Crystals of two elements and their Young's modulus and bulk modulus

The Young's modulus and bulk modulus given below for 15 crystals of two elements were obtained from MACE-MPA-0 calculations performed with MACE.

```
crystal             Young's modulus (GPa)  bulk modulus (GPa)
Co2C (Pnnm)                        170.97                 167
NaIn2 (I4/mmm)                      24.01                  23
InN (NiAs type)                    126.21                 169
GaPt7 (Fm-3m)                      167.87                 237
Ta4V (Fmmm)                        125.34                 195
FeCo3 (Fm-3m)                      195.40                 196
Co5Rh (Pmm2)                       251.02                 207
Al3Cu (Cmmm)                        78.15                  94
Rh8Mo (I4/mmm)                     368.79                 276
ThPd3 (P6_3/mmc)                   137.37                 146
TaCo3 (Cu3Au type)                 301.10                 241
NbW4 (R-3m)                        352.19                 343
TiNb3 (Fm-3m)                       19.46                 133
AgPd (P4/mmm)                       99.38                 106
ScC (rock salt)                    137.24                 141
```

In most cases, a crystal whose bulk modulus is higher also has a Young's modulus that is higher. A comparison of Ta4V and ThPd3 runs against this tendency. Ta4V has the higher bulk modulus of the two (195 GPa against 146 GPa), while its Young's modulus (125.34 GPa) is lower than that of ThPd3 (137.37 GPa). The values of Young's modulus span the interval between 19.46 GPa, for TiNb3, and 368.79 GPa, for Rh8Mo.